Table of densities for crystals of three elements

The following densities of 11 crystals of three elements were calculated with VASP at the r2SCAN+D3(BJ) level. Mean atomic masses are taken from the formulas, not from the calculations.

```
crystal          density (g/cm³)  mean atomic mass (u)
GaIn3Te4 (P3m1)            5.570                   116
BiSb3Se6 (Cm)              6.302                   105
Hf2Se3S (Pm)               7.094                   104
La2GeBr2 (R-3m)            5.065                   102
W2SeS3 (Pmm2)              8.067                    90
Ga3SbP2 (P3m1)             4.809                    65
Mo2SeS3 (Cm)               5.502                    61
GaB5As6 (Pmm2)             5.349                    48
InAlN2 (R3m)               5.502                    42
Al5InP6 (C222)             2.873                    36
As3H5O10 (P-1)             3.623                    22
```

W2SeS3 has the highest density in the table (8.067 g/cm³), and Al5InP6 has the lowest density (2.873 g/cm³). Crystals with a higher mean atomic mass mostly have a higher density as well, though not without exception.

GaIn3Te4 and W2SeS3 go against this tendency: GaIn3Te4 has the higher mean atomic mass (116 u against 90 u), yet its density is lower (5.570 g/cm³ against 8.067 g/cm³). GaIn3Te4 is less dense than W2SeS3 although its atoms are heavier. They take up more room, with a volume per atom of 34.455 Å³ against 18.623 Å³, and since density is mean atomic mass divided by volume per atom, this accounts for the difference. The mean density is 6.741 g/cm³ for the 4 crystals that contain selenium and 4.684 g/cm³ for all others.